## Films with (001) faces: mean nearest-neighbour distance and ionisation energy

The following table gives the mean nearest-neighbour distance and ionisation energy for 8 films with (001) faces. Every entry is the result of a PBE calculation performed with GPAW.

\begin{tabular}{lrrrr}
\hline
crystal & crystal structure & film & mean nearest-neighbour distance (Å) & ionisation energy (eV) \\
\hline
Ti5Te4(001) & I4/m & 3.7 Å & 2.626 & 4.0 \\
ZnSnO3(001) & C2/m & 18.0 Å & 1.974 & 7.6 \\
SrMgS2(001) & – & 12 Å, Mg at the surface & 2.682 & 6.0 \\
CdSnO3(001) & Pnma & 11.1 Å & 2.112 & 6.6 \\
GeO2(001) & P4\_2/mnm & 4.4 Å & 1.812 & 6.9 \\
Na2SO4(001) & Fddd & 15.6 Å & 1.747 & 7.0 \\
SrSnO3(001) & Pnma & 8.7 Å & 2.131 & 5.9 \\
ZnAs(001) & Pbca & 11.5 Å & 2.448 & 4.7 \\
\hline
\end{tabular}

Of the crystals in the table, ZnSnO3(001) has the highest ionisation energy, 7.6 eV, and Ti5Te4(001) the lowest, 4.0 eV. I find that mean nearest-neighbour distance and ionisation energy tend to move in opposite directions: where the mean nearest-neighbour distance is larger, the ionisation energy is usually lower.

Consider SrMgS2(001) and ZnAs(001). The mean nearest-neighbour distance is 2.682 Å for SrMgS2(001) and 2.448 Å for ZnAs(001), so SrMgS2(001) has the larger mean nearest-neighbour distance. Its ionisation energy, however, is higher: 6.0 eV, as against 4.7 eV. Among the crystals that contain oxygen, of which there are 5, the ionisation energy averages 6.8 eV, while among the rest it averages 4.9 eV.